## Table of surface energy, electron affinity and ionisation energy for films with (11-20) faces

The table lists the surface energy, electron affinity and ionisation energy of 8 films with (11-20) faces, as calculated with PBEsol in VASP.

| crystal | crystal structure | film | surface energy (J/m²) | electron affinity (eV) | ionisation energy (eV) |
|---|---|---|---|---|---|
| Zn3CdHgS5(11-20) | R3m | 7.8 Å | 0.341 | 4.228 | 5.98 |
| AlAgS2(11-20) | P3m1 | 12.2 Å | 0.420 | 4.310 | 5.81 |
| VAlC2(11-20) | R3m | 4.9 Å | 2.261 | 4.034 | 4.06 |
| Cd2AsI(11-20) | R3m | 6.7 Å | 0.231 | 3.875 | 5.31 |
| ScInO3(11-20) | P6_3/mmc | 5.1 Å | 1.318 | 3.393 | 5.35 |
| Al4GaSbAs4(11-20) | R3m | 6.1 Å | 0.763 | 5.053 | 5.13 |
| ZnCdTeSe(11-20) | R3m | 4.3 Å | 0.277 | 3.485 | 5.56 |
| Zn3SeS2(11-20) | R3m | 7.7 Å | 0.421 | 3.581 | 6.00 |

In this table, electron affinity and ionisation energy do not appear to be related in any clear way.